The table holds 7 crystals that contain copper. It lists their band gaps. VASP was used to compute these with MS2. The geometry of each crystal was first relaxed with HSE06. The mean atomic mass is not a calculated result. It follows from the formula.

```
crystal	structure	band gap (eV)	mean atomic mass (u)
BaCu2O2	I4_1/amd	1.462	59.3
GaInCu2S4	I-4	0.656	55.0
GaCuS2	I-42d	1.105	49.3
BaLiCuO2	P-4m2	2.212	48.0
BaLiCuO2	Imma	2.273	48.0
Cu2ZnSnS4	I-4	0.450	54.9
Ga2CuAgSe4	I-4	0.442	78.3
```

- The largest band gap belongs to BaLiCuO2 (Imma), with 2.273 eV. The smallest belongs to Ga2CuAgSe4, with 0.442 eV.
- Crystals with a larger band gap mostly have a lower mean atomic mass. This is a tendency, not a strict rule.
- An exception: BaCu2O2 has a band gap of 1.462 eV, above the 0.450 eV of Cu2ZnSnS4. Its mean atomic mass, 59.3 u, is higher than the 54.9 u of Cu2ZnSnS4.
- The band gap hardly differs between Cu2ZnSnS4 and Ga2CuAgSe4. It is 0.450 eV and 0.442 eV. The mean atomic mass is clearly different, at 54.9 u and 78.3 u.